Crystals that contain carbon: band gaps

For 12 crystals that contain carbon, we calculated the band gaps with PBE0@PBE, using GPAW. The results are collected in the table that follows. The atomic positions and cell shapes come from an earlier relaxation with PBE, a different method from the one used for the values themselves. The mean atomic mass in the table is not a result of the calculations. It follows directly from the chemical formula.

| crystal | structure | mean atomic mass (u) | band gap (eV) |
|---|---|---|---|
| SnC | zinc blende | 65.4 | 1.86 |
| Zr3HfC4 | P-43m | 62.5 | 1.13 |
| PbCO3 | Pnma | 53.4 | 5.07 |
| Si2GeSn2CN8 | Pm | 35.0 | 2.97 |
| SrCO3 | Pnma | 29.5 | 7.20 |
| SnC7 | P-43m | 25.3 | 3.07 |
| SiC | zinc blende | 20.0 | 2.91 |
| SiCO4 | C222_1 | 17.3 | 9.06 |
| SiGeC14 | Imm2 | 16.8 | 3.17 |
| SiC5N8 | I-4 | 14.3 | 2.62 |
| Li2CN2 | I4/mmm | 10.8 | 5.57 |
| LiBC | P6_3/mmc | 9.9 | 2.23 |

The band gap does not appear to follow the mean atomic mass in any clear way for this set of crystals. The 3 crystals that contain oxygen have a mean band gap of 7.11 eV, while the rest average 2.84 eV.